We calculated work function, surface energy and density of states near the Fermi level for 11 films that contain cobalt. The runs used PBEsol in SIESTA 5.4.2. Results are in the table.

| crystal | crystal structure | film | work function (eV) | surface energy (J/m²) | DOS within 0.2 eV of the Fermi level (states/eV per atom) |
|---|---|---|---|---|---|
| ZnCoTe2(10-10) | P-3m1 | 7.3 Å | 4.599 | 0.443 | 0.56 |
| CdCoO2(10-10) | R-3m | 4.4 Å | 4.449 | 1.142 | 0.65 |
| TiCo2Sn(110) | Heusler | 4.2 Å | 3.924 | 1.860 | 0.91 |
| CoPtO2(11-20) | R-3m | 7.0 Å | 4.493 | 1.953 | 0.62 |
| CoGe(100) | C2/m | 5.7 Å | 4.239 | 2.165 | 0.83 |
| AlFeCoNi(110) | P4mm | 8.1 Å | 4.618 | 2.198 | 0.57 |
| Co2NiMo2Si4(11-20) | P3m1 | 3.7 Å | 4.365 | 2.231 | 0.78 |
| Co2Si(001) | Pnma | 10.5 Å | 4.514 | 2.812 | 1.02 |
| CoNi4(100) | C2/m | 10.6 Å | 4.740 | 3.013 | 1.39 |
| CoNi(110) | P4/mmm | 5.1 Å | 4.542 | 3.266 | 1.57 |
| CoNiB(010) | Ima2 | 9.8 Å | 3.877 | 3.604 | 0.96 |

The trend is positive. Crystals whose density of states near the Fermi level is higher usually show a higher surface energy. Compare TiCo2Sn(110) and AlFeCoNi(110). Density of states near the Fermi level: 0.91 states/eV per atom and 0.57 states/eV per atom. Surface energy: 1.860 J/m² and 2.198 J/m². So TiCo2Sn(110) has the higher density of states near the Fermi level but the lower surface energy.

The surface energy ranges from 0.443 J/m² for ZnCoTe2(10-10) to 3.604 J/m² for CoNiB(010). For crystals that contain nickel (5 of them), the average surface energy is 2.862 J/m². For the others it is 1.729 J/m².